Table: minimum direct gaps of crystals of space group R-3m

This table collects calculated minimum direct gaps for 6 crystals of space group R-3m. The calculations used HSE06@PBE and were carried out in GPAW. All structures had previously been relaxed with PBEsol. The mean atomic mass is computed from the formula and is not an output of the calculations.

```
crystal,minimum direct gap (eV),mean atomic mass (u)
B6As,3.5,20
B6P,3.5,14
B6Sb,3.2,27
Sr2AsBr,2.1,83
B6Bi,1.9,39
NaP3,1.2,29
```

There is an inverse tendency: where the mean atomic mass is higher, the minimum direct gap is usually smaller. One exception is Sr2AsBr compared with NaP3. Its mean atomic mass of 83 u exceeds the 29 u of NaP3, while its minimum direct gap of 2.1 eV is larger than the 1.2 eV of NaP3.